Table of mean nearest-neighbour distance and formation energy for crystals of space group Pnma that contain boron

For this report I calculated the mean nearest-neighbour distance and formation energy of 7 crystals of space group Pnma that contain boron with SevenNet-0, using SevenNet, and the results are collected in the table.

<table>
<tr><th>crystal</th><th>mean nearest-neighbour distance (Å)</th><th>formation energy (eV/atom)</th></tr>
<tr><td>Pt3B</td><td>2.13</td><td>-0.150</td></tr>
<tr><td>Ni3B</td><td>2.02</td><td>-0.284</td></tr>
<tr><td>Fe3B</td><td>2.08</td><td>-0.300</td></tr>
<tr><td>FeB</td><td>1.96</td><td>-0.448</td></tr>
<tr><td>MnB</td><td>1.97</td><td>-0.474</td></tr>
<tr><td>CoWB</td><td>2.18</td><td>-0.524</td></tr>
<tr><td>TiB</td><td>2.08</td><td>-0.899</td></tr>
</table>

I found the largest mean nearest-neighbour distance for CoWB, at 2.18 Å, while the smallest belongs to FeB, at 1.96 Å. I also checked whether the formation energy depends on the mean nearest-neighbour distance, but the values in the table show no clear link.